Here you find calculated volume per atom, Young's modulus and elastic constant C33 for 16 crystals that contain carbon. The method is PET-MAD-S 1.6, and the program is UPET.

```
crystal	structure	volume per atom (Å³)	Young's modulus (GPa)	C33 (GPa)
Si7Ge3C4	R3m	14.2	190.3	321.2
SiSnC2	I-42d	13.0	317.4	280.3
Ti2NbCN2	I4/mmm	10.2	400.1	566.0
TaNbCN	P321	11.8	395.8	605.5
Si8GeSnC10	R3m	11.1	372.7	486.4
Ti4WC2N3	R3m	9.9	365.7	428.3
YHfC2	R-3m	14.3	255.6	277.8
HfMoCN	P3m1	10.8	379.7	539.8
TiTa2W2C5	I4/mmm	10.6	421.3	616.8
TaWC	P3m1	13.1	337.2	493.2
ZrTi2WC4	I-4m2	10.9	409.8	564.3
Si4GeC5	P3m1	10.7	399.0	504.6
NbSiC	P4/nmm	12.0	168.8	362.1
TiMo3CN3	P3m1	10.1	391.0	523.0
ZrVCN	P4/mmm	11.0	376.9	669.6
Zr2MoCN2	P3m1	11.7	312.0	392.1
```

Crystals with a higher Young's modulus tend to have a smaller volume per atom. Take ZrTi2WC4 and Ti4WC2N3. The Young's modulus of ZrTi2WC4 is higher (409.8 GPa vs. 365.7 GPa), but its volume per atom is larger (10.9 Å³ vs. 9.9 Å³). This goes against the trend. The volume per atom is largest for YHfC2 (14.3 Å³) and smallest for Ti4WC2N3 (9.9 Å³).